Calculated volume per atom and lattice parameter c for crystals of space group Pmn2_1 that contain silicon

Values of volume per atom and lattice parameter c for 9 crystals of space group Pmn2_1 that contain silicon. They were calculated in SIESTA 5.4.2 with PW91.

\begin{tabular}{lrr}
\hline
crystal & volume per atom (Å³) & c (Å) \\
\hline
HfTi3Si4 & 15.611 & 5.090 \\
TiPdSi2 & 14.791 & 5.098 \\
ZrTiSi2 & 16.493 & 5.198 \\
Ni2SiGe & 13.105 & 5.789 \\
CoNiSi2 & 12.077 & 5.801 \\
CoAuSi2 & 14.543 & 5.987 \\
Pt2SiGe & 16.383 & 6.112 \\
Pd2SiGe & 16.035 & 6.327 \\
Ir2SiGe & 15.358 & 6.348 \\
\hline
\end{tabular}

Lattice parameter c says little about volume per atom in this set. No clear pattern shows. Volume per atom ranges from 12.077 Å³ for CoNiSi2 to 16.493 Å³ for ZrTiSi2.